Computed ionisation energy and minimum direct gap of selected sheets that contain tin

We calculated the ionisation energy and minimum direct gap of 9 sheets that contain tin with LAK, using VASP. The table shows the results. All structures used here had first been relaxed with PBEsol.

| crystal | ionisation energy (eV) | minimum direct gap (eV) |
|---|---|---|
| ZrTiSn2S8 | 7.04 | 1.515 |
| GeSnS4 | 6.92 | 1.835 |
| GeSnSe2S2 | 6.37 | 1.158 |
| SnPHO3 | 6.20 | 4.507 |
| ZrTiSn2Se8 | 6.18 | 0.947 |
| GeSnSe4 | 6.05 | 0.917 |
| SnPHS3 | 5.97 | 2.716 |
| SnPHSe3 | 5.43 | 1.840 |
| Sn2SeS | 4.24 | 1.501 |

The ionisation energy of ZrTiSn2S8, 7.04 eV, is the highest value in the table, and that of Sn2SeS, 4.24 eV, is the lowest. In this table, the ionisation energy and the minimum direct gap show no clear relation. For the 5 crystals that contain selenium, the mean ionisation energy comes to 5.65 eV. The remaining crystals have a mean of 6.53 eV.